We calculated the band gaps of 11 crystals that contain oxygen. The method was BLYP, and the program was VASP 6.6.1. The results are in the table. The crystal structures had been relaxed with r2SCAN before these calculations. The mean atomic mass in the table followed directly from each formula.

```
crystal           mean atomic mass (u)  band gap (eV)
HfTi2MoO8 (Cmmm)                 41.51          0.000
Ag3SbO4 (R3c)                    63.67          0.000
Ag3AsO4 (R3c)                    57.82          0.229
Ag3PO4 (R3c)                     52.32          0.708
Zn2SnO4 (Imma)                   44.78          1.146
AlAgO2 (R-3m)                    41.71          1.603
KNbO3 (R3m)                      36.00          2.369
Ge2N2O (Cmc2_1)                  37.85          2.946
LiNbO3 (R3c)                     29.57          3.529
LaScAl2O6 (R32)                  33.38          3.705
SiGeN2O (P2_1)                   28.95          3.989
```

Band gap and mean atomic mass tended to move in opposite directions. A larger band gap usually came with a lower mean atomic mass. The tendency failed for Ag3PO4 and HfTi2MoO8. Ag3PO4 had a larger band gap (0.708 eV against 0.000 eV). But its mean atomic mass of 52.32 u was higher than the 41.51 u of HfTi2MoO8. The series Ag3PO4 0.708 eV, Ag3AsO4 0.229 eV, Ag3SbO4 0.000 eV replaced one element by the next in its group. Each step lowered the band gap. The mean band gap was 0.635 eV for the 4 crystals that contain silver. It was 2.526 eV for all other crystals.